The table lists the density, lattice parameter a and formation energy of 9 crystals of the Cu3Au type that contain lead. The values were calculated with PBE in GPAW. The mean atomic mass depends only on the formula. The calculations do not affect it.

| crystal | density (g/cm³) | a (Å) | formation energy (eV/atom) | mean atomic mass (u) |
|---|---|---|---|---|
| Pt3Pb | 18.739 | 4.13 | −0.0925 | 198.11 |
| LaPb3 | 10.293 | 4.97 | −0.4638 | 190.13 |
| AlPb3 | 9.280 | 4.88 | 0.1670 | 162.15 |
| SrPb3 | 9.174 | 5.05 | −0.3593 | 177.30 |
| MgPb3 | 9.141 | 4.90 | −0.0156 | 161.48 |
| CaPb3 | 9.008 | 4.96 | −0.3317 | 165.42 |
| Ga3Pb | 7.638 | 4.49 | 0.0637 | 104.09 |
| Al3Pb | 5.569 | 4.41 | 0.2827 | 72.04 |
| Ca3Pb | 4.146 | 5.08 | −0.3888 | 81.86 |

Most crystals with a higher density also show a higher mean atomic mass. AlPb3 and SrPb3 are an exception. AlPb3 has the higher density (9.280 g/cm³ against 9.174 g/cm³). Yet its mean atomic mass is lower, at 162.15 u against 177.30 u.

Density is the mean atomic mass divided by the volume per atom. With the mass in u and the volume in Å³, the quotient times 1.6605 gives the density in g/cm³. In the series MgPb3 9.141 g/cm³, CaPb3 9.008 g/cm³, SrPb3 9.174 g/cm³, one element moves down its group. The density does not change in one direction throughout.